The table lists 8 crystals of space group Cm together with their longitudinal speed of sound and volume per atom, as calculated with Stillinger-Weber in LAMMPS. The mean atomic mass needs no calculation, since the formula fixes it.

\begin{tabular}{lrrr}
\hline
crystal & mean atomic mass (u) & longitudinal speed of sound (km/s) & volume per atom (Å³) \\
\hline
Cd6Te4SeS & 107.99 & 3.69 & 31.2 \\
CdHg4Te4S & 145.72 & 2.99 & 31.8 \\
Zn3Cd5S8 & 63.42 & 4.93 & 22.8 \\
ZnCd2HgSe4 & 100.83 & 3.85 & 26.5 \\
Hg4Te3Se & 158.02 & 2.82 & 32.2 \\
Cd4TeS3 & 84.18 & 4.41 & 26.9 \\
Zn3HgTe3Se & 107.31 & 3.66 & 28.2 \\
ZnCd3Hg4Te8 & 139.11 & 3.09 & 33.1 \\
\hline
\end{tabular}

None of the other crystals reaches the longitudinal speed of sound of Zn3Cd5S8, which is 4.93 km/s, and none goes below that of Hg4Te3Se, which is 2.82 km/s. On the whole, the mean atomic mass goes down as the longitudinal speed of sound goes up, although some crystals may not fit the trend. A case that breaks the pattern is Cd6Te4SeS next to Zn3HgTe3Se. Its longitudinal speed of sound is higher, 3.69 km/s compared with 3.66 km/s, and still its mean atomic mass is higher, 107.99 u compared with 107.31 u. The 5 crystals that contain mercury have a mean longitudinal speed of sound of 3.28 km/s, compared with 4.34 km/s for the rest.